The table lists the maximum gap near the Fermi level and substitution energy of 10 boron-doped crystals, calculated with r2SCAN+D3(BJ) in the unnamed code.

| crystal | crystal structure | defect | max. gap near the Fermi level (eV) | substitution energy (eV) |
|---|---|---|---|---|
| InSe | P-6m2 | B-doped, cell of 32 atoms | 0.6 | 4.83 |
| Mg2SiSnO6 | R3 | B-doped, cell of 40 atoms | 3.8 | 4.60 |
| LiNbO3 | R3c | B-doped, cell of 40 atoms | 3.5 | 3.22 |
| SiS2 | P2_1/c | B-doped, cell of 36 atoms | 3.1 | 2.42 |
| GeN2 | Pa-3 | B-doped, cell of 24 atoms | 1.8 | 2.04 |
| InAs | zinc blende | B-doped, cell of 32 atoms | 0.2 | 1.89 |
| Sb2Te3 | R-3m | B-doped, cell of 35 atoms | 0.6 | 1.85 |
| Mg4CdO5 | I4/m | B-doped, cell of 40 atoms | 2.5 | 1.10 |
| Ge3N4 | P31c | B-doped, cell of 28 atoms | 2.7 | 0.77 |
| CaZnC2O6 | R-3 | B-doped, cell of 40 atoms | 4.6 | -0.68 |

The maximum gap near the Fermi level ranges from 0.2 eV for B-doped InAs to 4.6 eV for B-doped CaZnC2O6. Within this table, maximum gap near the Fermi level does not follow substitution energy in any evident way. Mean maximum gap near the Fermi level: 3.6 eV for the 4 crystals that contain oxygen, 1.5 eV for the rest.